The band gaps of 13 crystals that contain gallium were calculated with DD-r2SCANH in VASP, and the results are collected in the following table. We start from structures that had already been relaxed with HSE06. The mean atomic mass is simply obtained from the formula of each crystal, not from the calculations.

```
crystal        structure  band gap (eV)  mean atomic mass (u)
AgGaS2             I-42d          2.587                 60.43
Ga3BN4             P-43m          4.270                 34.50
LiGaO2              R-3m          5.695                 27.17
GaB3N4             P-43m          5.696                 19.77
GaBiSO6             P312          4.420                 45.20
GaBiSeO6            P312          3.636                 50.41
TaNb3Ga4O16           C2          5.368                 41.44
GaBN2              P-4m2          4.949                 27.14
NaGaO2              R-3m          3.590                 31.18
GaAgO2              R-3m          2.334                 52.40
GaN          zinc blende          3.376                 41.87
GaBiTeO6            P312          4.372                 55.81
GaWBiO6             P312          3.001                 62.06
```

Of all the crystals in the table, GaB3N4 has the largest band gap, 5.696 eV, and GaAgO2 the smallest, 2.334 eV. If we order the crystals by band gap, the mean atomic mass mostly decreases along the list, so a larger band gap tends to come with a lower mean atomic mass. One exception is GaBiSO6 compared with NaGaO2. Its band gap of 4.420 eV exceeds the 3.590 eV of NaGaO2, while its mean atomic mass of 45.20 u is higher than the 31.18 u of NaGaO2. Likewise, GaBiTeO6 has a larger band gap than GaN (4.372 eV versus 3.376 eV), but its mean atomic mass is higher, with 55.81 u for GaBiTeO6 compared with 41.87 u for GaN.